### Densities across crystals that contain oxygen

For 11 crystals that contain oxygen, the densities were calculated with PBEsol, using VASP. The results are collected in the table that follows. The column for mean atomic mass stands apart from the others, since it is obtained from the formula alone.

| crystal | structure | mean atomic mass (u) | density (g/cm³) |
|---|---|---|---|
| CdAgPO4 | Cmcm | 45.04 | 6.0 |
| HfWO5 | C2/m | 63.19 | 7.5 |
| La3Lu4YO12 | Pm | 69.88 | 8.2 |
| ScSiO | R-3m | 29.68 | 3.4 |
| Sc2Al4GaInO12 | P1 | 28.72 | 4.3 |
| GeCO4 | P1 | 24.77 | 3.3 |
| RbLiBi2O6 | R3 | 60.64 | 7.1 |
| Ca2YRuO6 | C2/m | 36.61 | 4.8 |
| K2NbVO6 | P4/mmm | 31.80 | 4.5 |
| Cu2SiSnO6 | R3 | 36.99 | 6.1 |
| Lu3GaO6 | R-3 | 69.06 | 9.0 |

Crystals with a higher density tend, on the whole, to have a higher mean atomic mass as well. One departure from the rule concerns Sc2Al4GaInO12 and ScSiO. Although Sc2Al4GaInO12 has the higher density (4.3 g/cm³, compared with 3.4 g/cm³), its mean atomic mass of 28.72 u is lower than the 29.68 u of ScSiO. The lower density of ScSiO compared with Sc2Al4GaInO12 follows entirely from the space its atoms occupy: 14.40 Å³ per atom, against 11.09 Å³. This outweighs their greater mass. The highest density in the table belongs to Lu3GaO6 (9.0 g/cm³), the lowest to GeCO4 (3.3 g/cm³).